**Computed densities, crystals of space group Imm2 that contain nitrogen**

The table below lists the densities of 12 crystals of space group Imm2 that contain nitrogen, which we calculate with PET-OMat-S in UPET. The formula gives the mean atomic mass, so no calculation enters it.

| crystal | mean atomic mass (u) | density (g/cm³) |
|---|---|---|
| AlB2N3 | 15.1 | 3.4 |
| YScBN3 | 31.1 | 4.3 |
| ZrCrMoN3 | 46.9 | 7.4 |
| Ga3AsN2 | 52.0 | 5.8 |
| Hf3Si3N8 | 52.3 | 7.7 |
| Ga2In3AsN4 | 61.5 | 6.2 |
| GaIn2AsN2 | 67.0 | 6.1 |
| AlGa2Sb2N | 70.7 | 5.3 |
| ZrHf2TiWN5 | 75.0 | 11.3 |
| Hf2NbCN2 | 81.7 | 11.6 |
| HfWMoN3 | 83.4 | 12.2 |
| Ta5NbN6 | 90.1 | 12.9 |

At the top of the range for density stands Ta5NbN6 with 12.9 g/cm³. At the bottom stands AlB2N3 with 3.4 g/cm³. Most crystals that have a higher mean atomic mass also show a higher density. One departure is seen for AlGa2Sb2N, whose mean atomic mass of 70.7 u is higher than the 46.9 u of ZrCrMoN3, while its density of 5.3 g/cm³ is lower than the 7.4 g/cm³ of ZrCrMoN3. A larger volume per atom explains why AlGa2Sb2N falls behind ZrCrMoN3 in density despite heavier atoms. The volumes per atom are 22.318 Å³ for AlGa2Sb2N and 10.450 Å³ for ZrCrMoN3. A further case is GaIn2AsN2, which has a higher mean atomic mass than Hf3Si3N8 (67.0 u and 52.3 u) but a density that is lower than the one for Hf3Si3N8 (6.1 g/cm³ versus 7.7 g/cm³). With a volume per atom of 18.282 Å³ against 11.320 Å³, GaIn2AsN2 spreads its mass over more space than Hf3Si3N8 does. That is why it is less dense even with the heavier atoms. On average, the density comes to 10.7 g/cm³ for the 4 crystals that contain hafnium and to 6.4 g/cm³ for the rest.